**Sheets that contain zirconium: ionisation energy and electron affinity**

Calculations with HSEsol in VASP 6.6.1 provide the ionisation energy and electron affinity of the 6 sheets that contain zirconium shown in the table below. These calculations start from structures that had already been relaxed with r2SCAN.

| crystal | ionisation energy (eV) | electron affinity (eV) |
|---|---|---|
| ZrS2 | 7.1 | 5.072 |
| ZrSe2 | 6.2 | 4.997 |
| Zr2TeSe2S | 5.6 | 4.913 |
| Zr3HfTe2Se4S2 | 5.5 | 4.895 |
| ZrHfTeSe2S | 5.5 | 4.873 |
| ZrHf3Te2Se4S2 | 5.5 | 4.825 |

The 3 crystals that contain hafnium have a mean ionisation energy of 5.5 eV, compared with 6.3 eV for the remainder. A larger electron affinity is, for the most part, accompanied by a higher ionisation energy.